### Calculated maximum atomic spin moments for crystals of space group I4/mmm that contain platinum

For 6 crystals of space group I4/mmm that contain platinum, the table gives the maximum atomic spin moments as calculated with r2SCAN in VASP. Relaxation of the structures was done earlier with PBEsol, not with the method used here. Mean atomic masses come from the formulas, not from the calculations.

| crystal | max. spin moment of an atom (μB) | mean atomic mass (u) |
|---|---|---|
| FeCoNi4Pt6 | 3.307 | 127 |
| VPt3 | 1.230 | 159 |
| Fe2NiPt | 3.012 | 91 |
| CoPt2 | 2.195 | 150 |
| Co8Pt | 1.890 | 74 |
| FePdPt2 | 3.414 | 138 |

The maximum atomic spin moment ranges from 1.230 μB for VPt3 to 3.414 μB for FePdPt2. There is no clear link between maximum atomic spin moment and mean atomic mass here. Of the crystals, 3 contain iron. Their mean maximum atomic spin moment is 3.244 μB, against 1.772 μB for the others.